## Calculated volume per atom and formation energy for crystals of space group P2

Below you'll find volume per atom and formation energy for 9 crystals of space group P2. These are calculated values (LAK, run in VASP 6.6.1).

```
crystal    volume per atom (Å³)  formation energy (eV/atom)
WMoSi4                    13.45                     -0.2530
HfTiWSi6                  14.55                     -0.3040
ZrTiWSi6                  14.74                     -0.3072
GeSn3O8                   11.33                     -1.9558
NbIn2SbO8                 12.44                     -2.2362
NbVIn2O8                  11.97                     -2.4529
Si3GeO8                    8.12                     -2.5277
TaNbIn2O8                 12.49                     -2.6808
Ti3GeO8                   10.23                     -3.0001
```

At the top end for volume per atom is ZrTiWSi6 with 14.74 Å³. At the bottom is Si3GeO8 with 8.12 Å³. Crystals with a larger volume per atom mostly have a higher formation energy as well, though not in every case.

TaNbIn2O8 doesn't fit that tendency. Its volume per atom is larger than that of GeSn3O8 (12.49 Å³ against 11.33 Å³), yet its formation energy is lower (-2.6808 eV/atom against -1.9558 eV/atom). Averaged over the 3 crystals that contain germanium, the volume per atom is 9.89 Å³, compared with 13.27 Å³ for the others.